The table below holds calculated values of mean nearest-neighbour distance, transverse speed of sound and lattice parameter c for 6 crystals of the CdI2 type. All of them come from PET-MAD-S 1.6 runs in UPET 0.3.1.

| crystal | mean nearest-neighbour distance (Å) | transverse speed of sound (km/s) | c (Å) |
|---|---|---|---|
| Mg2Pb | 3.1575 | 1.65 | 7.5131 |
| Al2Sn | 2.8764 | 1.13 | 7.1395 |
| Cu2Ir | 2.5525 | 2.49 | 6.3015 |
| Nb2C | 2.1957 | 2.75 | 5.0163 |
| Ta2C | 2.1926 | 2.88 | 4.9268 |
| V2C | 2.0131 | 4.47 | 4.5345 |

The transverse speed of sound ranges from 1.13 km/s for Al2Sn to 4.47 km/s for V2C. In most pairs of crystals, the one with the higher transverse speed of sound has the smaller lattice parameter c. Compare Mg2Pb with Al2Sn: Mg2Pb has the higher transverse speed of sound (1.65 km/s versus 1.13 km/s) but the larger lattice parameter c (7.5131 Å versus 7.1395 Å).